Table of mean nearest-neighbour distance and surface energy for films with (11-20) faces that contain arsenic

The table lists the mean nearest-neighbour distance and surface energy of 17 films with (11-20) faces that contain arsenic. All values were calculated with PET-OMAD-S in UPET 0.3.1.

```
crystal             crystal structure    film  mean nearest-neighbour distance (Å)  surface energy (J/m²)
B2SbAs(11-20)                     R3m   8.9 Å                                 2.09                    1.3
Ga2AsP(11-20)                    P3m1   3.9 Å                                 2.33                    0.6
Al3Ga2AsP4(11-20)                 R3m   7.8 Å                                 2.34                    0.9
Al3As2P(11-20)                   P3m1   7.9 Å                                 2.39                    0.8
AlGa2As2P(11-20)                 P3m1   5.9 Å                                 2.39                    0.8
Ga3SbAsP(11-20)                  P3m1   8.1 Å                                 2.42                    0.6
GaAs(11-20)                  wurtzite   8.0 Å                                 2.43                    0.6
Ga2In3AsP4(11-20)                 R3m   6.2 Å                                 2.43                    0.7
Ga3AlAs4(11-20)                   R3m   6.0 Å                                 2.44                    0.7
MgCdAsCl(11-20)                  P3m1   4.4 Å                                 2.47                    0.2
Ga2In3As3P2(11-20)                R3m   6.2 Å                                 2.48                    0.6
GaInAs2(11-20)                    R3m   6.2 Å                                 2.49                    0.6
Al2SbAs(11-20)                    R3m  10.6 Å                                 2.50                    0.6
AlInSbAs(11-20)                  P3m1  13.0 Å                                 2.54                    0.5
MgSnAs2(11-20)                    R3m   6.5 Å                                 2.56                    0.6
Al4Sb3As(11-20)                   R3m   8.5 Å                                 2.58                    0.6
Mg2AsI(11-20)                     R3m  11.0 Å                                 2.59                    0.3
```

As a rule here, the mean nearest-neighbour distance is smaller in crystals whose surface energy is higher. Not every crystal fits. Al4Sb3As(11-20) has the higher surface energy (0.6 J/m², against 0.2 J/m² for MgCdAsCl(11-20)) but the larger mean nearest-neighbour distance (2.58 Å, against 2.47 Å). The tendency also fails for Ga2In3AsP4(11-20) and Ga2AsP(11-20). With 0.7 J/m² against 0.6 J/m², Ga2In3AsP4(11-20) has the higher surface energy, but its mean nearest-neighbour distance is larger: 2.43 Å compared with 2.33 Å for Ga2AsP(11-20). The mean nearest-neighbour distance is largest for Mg2AsI(11-20), at 2.59 Å, and smallest for B2SbAs(11-20), at 2.09 Å.